For this entry we calculated the density of states near the Fermi level and work function of 12 films with (11-20) faces, using LDA as implemented in GPAW 26.7.0. The crystal structures were relaxed beforehand with PBEsol, not with the method used for these values.

```
crystal         crystal structure                     film  DOS within 0.2 eV of the Fermi level (states/eV per atom)  work function (eV)
CuIr(11-20)               WC type                    5.3 Å                                                       1.04                5.36
Ta2C(11-20)                     –   8 Å, Ta at the surface                                                       0.83                4.17
GeSn2Pb(11-20)               P3m1                    6.7 Å                                                       0.55                4.65
Ti2CS(11-20)             P6_3/mmc                    7.9 Å                                                       0.50                4.09
TaNbN2(11-20)               P-6m2                    8.8 Å                                                       0.49                4.49
Hf2AsP(11-20)            P6_3/mmc                    9.2 Å                                                       0.47                4.25
VSiC2(11-20)                  R3m                    9.2 Å                                                       0.46                4.77
ScB2(11-20)                     –  11 Å, Sc at the surface                                                       0.38                3.93
CoNiSi4(11-20)               R-3m                    7.5 Å                                                       0.38                5.17
BaSi2(11-20)               P6/mmm                   12.3 Å                                                       0.37                3.25
NbSiC2(11-20)                 R3m                    9.6 Å                                                       0.34                4.31
Si2GeC(11-20)                 R3m                    8.4 Å                                                       0.29                4.55
```

Plotting the work function against the density of states near the Fermi level for this set gives no clear pattern. The largest work function belongs to CuIr(11-20), with 5.36 eV, and the smallest work function to BaSi2(11-20), with 3.25 eV.